# Calculated ionisation energy, band gap and electron affinity of films with (11-20) faces that contain nitrogen

For each of 13 films with (11-20) faces that contain nitrogen, the table shows the ionisation energy, band gap and electron affinity. These are calculated values (PBE, GPAW 26.7.0). Before the calculations, each structure was relaxed with PBEsol.

```
crystal           crystal structure                    film  ionisation energy (eV)  band gap (eV)  electron affinity (eV)
Ca2IN(11-20)                   R-3m                   7.5 Å                     3.4           1.35                    2.03
ScInN2(11-20)                  P3m1                   3.5 Å                     4.5           1.59                    2.90
GaInSbN(11-20)                 P3m1                   3.9 Å                     4.7           1.51                    3.24
ScAl2InN4(11-20)               P3m1                   8.3 Å                     4.8           1.46                    3.32
Ga2AsN(11-20)                   R3m                   5.4 Å                     4.8           0.37                    4.46
B2PN(11-20)                    P3m1                   7.2 Å                     4.9           0.99                    3.91
AlBN2(11-20)                      –  7 Å, Al at the surface                     4.9           2.46                    2.49
Al2PN(11-20)                    R3m                   8.6 Å                     5.0           0.68                    4.29
ZnSiN2(11-20)                  P3m1                   9.1 Å                     5.1           1.12                    3.99
InAlN2(11-20)                   R3m                   6.6 Å                     5.3           1.06                    4.22
ZnGeN2(11-20)                   R3m                   9.6 Å                     5.3           0.35                    4.94
GaIn2N3(11-20)                 P3m1                   6.8 Å                     5.3           0.78                    4.53
Al3InN4(11-20)                 P3m1                   8.0 Å                     5.3           1.43                    3.89
```

Where the band gap is larger, the electron affinity is usually smaller. GaInSbN(11-20) and Ca2IN(11-20) run the other way. The band gap of GaInSbN(11-20), at 1.51 eV, is larger than the 1.35 eV of Ca2IN(11-20), yet the electron affinity of GaInSbN(11-20) is larger, at 3.24 eV against 2.03 eV. The band gap is largest for AlBN2(11-20) (2.46 eV) and smallest for ZnGeN2(11-20) (0.35 eV).